## Mean nearest-neighbour distance and maximum zone-centre phonon frequency without LO shift of crystals that contain oxygen

The table lists mean nearest-neighbour distance and maximum zone-centre phonon frequency without LO shift for 10 crystals that contain oxygen, calculated with PBE in VASP. The mean atomic mass column comes from the formula, not from the calculations.

| crystal | structure | mean nearest-neighbour distance (Å) | mean atomic mass (u) | max. phonon at Γ, no LO shift (cm⁻¹) |
|---|---|---|---|---|
| SiGeO4 | P2_1/c | 1.797 | 27.5 | 845 |
| SiGeO4 | P6_3 | 1.645 | 27.5 | 1154 |
| Si3SnO8 | P3 | 1.649 | 27.6 | 1189 |
| LiNbO3 | cubic perovskite | 2.140 | 29.6 | 535 |
| AlGa2Cu3O6 | C2/m | 1.905 | 37.8 | 694 |
| TiGe2SnO6 | Amm2 | 1.921 | 40.8 | 713 |
| Ti2InAgO6 | I-42m | 2.053 | 41.4 | 765 |
| TiSnO3 | Imma | 2.093 | 42.9 | 744 |
| TaAlO4 | R-3m | 2.064 | 45.3 | 681 |
| GaInCu2O4 | P-6m2 | 1.927 | 47.0 | 692 |

On the whole, mean nearest-neighbour distance runs against maximum zone-centre phonon frequency without LO shift: the higher the maximum zone-centre phonon frequency without LO shift, the smaller the mean nearest-neighbour distance, with exceptions. Compare Ti2InAgO6 and AlGa2Cu3O6. Ti2InAgO6 has a higher maximum zone-centre phonon frequency without LO shift (765 cm⁻¹ vs 694 cm⁻¹), but its mean nearest-neighbour distance is larger: 2.053 Å vs 1.905 Å. The 3 crystals that contain silicon have a mean maximum zone-centre phonon frequency without LO shift of 1063 cm⁻¹, the rest 689 cm⁻¹. The maximum zone-centre phonon frequency without LO shift of Si3SnO8, 1189 cm⁻¹, is the highest in the table. That of LiNbO3, 535 cm⁻¹, is the lowest.